The table below lists the density and volume per atom of 15 crystals of space group Cm that contain antimony, calculated with LDA in CP2K. The calculations do not produce the mean atomic mass, which is determined by the formula of each crystal.

| crystal | density (g/cm³) | mean atomic mass (u) | volume per atom (Å³) |
|---|---|---|---|
| BiSbBr | 7.271 | 136.9 | 31.262 |
| BiSbCl | 6.857 | 122.1 | 29.559 |
| Sb4Te5Se | 6.576 | 120.4 | 30.404 |
| GeSnSb2Te5 | 6.415 | 119.2 | 30.857 |
| Sb4Te3Se3 | 6.460 | 110.7 | 28.449 |
| Ge2Sb2Te3Se2 | 6.133 | 103.3 | 27.962 |
| Sc2Sb2Te3Se3 | 6.066 | 95.3 | 26.091 |
| Ga3In3Sb2As4 | 5.669 | 91.4 | 26.775 |
| Sb2As2Te3S3 | 5.739 | 87.2 | 25.239 |
| AlGa2BSb4 | 5.498 | 83.0 | 25.079 |
| Ga5InSb3P3 | 5.237 | 76.8 | 24.351 |
| Ga3BSb3N | 5.915 | 74.9 | 21.028 |
| AlInSbN | 5.956 | 69.4 | 19.347 |
| Al4SbAsP2 | 3.388 | 45.8 | 22.456 |
| B2SbN | 5.346 | 39.3 | 12.222 |

Crystals with a larger volume per atom generally have a higher mean atomic mass as well, although the trend is not without exceptions. Compare GeSnSb2Te5 with BiSbCl: the former has the larger volume per atom, at 30.857 Å³ against 29.559 Å³, but its mean atomic mass of 119.2 u is lower than the 122.1 u of BiSbCl. These results say nothing about whether every crystal listed can actually be made. Some are known only as calculated structures.